Listed below are 9 crystals of 5 elements with their mean nearest-neighbour distance and density, calculated in LAMMPS at the rigid-ion Morse level. The mean atomic mass is taken from the formula, not calculated.

| crystal | mean atomic mass (u) | mean nearest-neighbour distance (Å) | density (g/cm³) |
|---|---|---|---|
| Ba3SrZr2Sn2O12 (I4mm) | 55.57 | 2.233 | 6.449 |
| BaSrZrSnO6 (I4/mmm) | 53.09 | 2.229 | 6.211 |
| MgZnGeSnO6 (R3) | 37.70 | 1.934 | 5.931 |
| ZrSiGeSnO8 (Imm2) | 36.55 | 1.882 | 5.675 |
| ZrSiGeSnO8 (P-1) | 36.55 | 1.878 | 5.761 |
| SrCaZrTiO6 (Pmm2) | 36.28 | 2.125 | 4.643 |
| Ca2SiGeSn2O10 (C2) | 36.14 | 1.818 | 4.669 |
| BaSrCa2Ti4O12 (I4/mmm) | 34.43 | 2.097 | 4.793 |
| Li4Zn2SiGeO8 (Pm) | 24.20 | 1.780 | 3.800 |

Ordering the crystals by mean atomic mass shows that the mean nearest-neighbour distance is generally larger where the mean atomic mass is higher. The tendency does not hold for ZrSiGeSnO8 (P-1) compared with BaSrCa2Ti4O12. Although the mean atomic mass of ZrSiGeSnO8 (P-1) is higher, at 36.55 u against 34.43 u, its mean nearest-neighbour distance of 1.878 Å is smaller than the 2.097 Å of BaSrCa2Ti4O12. A further exception concerns MgZnGeSnO6 and SrCaZrTiO6: MgZnGeSnO6 has the higher mean atomic mass (37.70 u against 36.28 u), yet its mean nearest-neighbour distance is smaller (1.934 Å against 2.125 Å). Ba3SrZr2Sn2O12 shows the largest mean nearest-neighbour distance in the table, 2.233 Å. The smallest mean nearest-neighbour distance, 1.780 Å, belongs to Li4Zn2SiGeO8.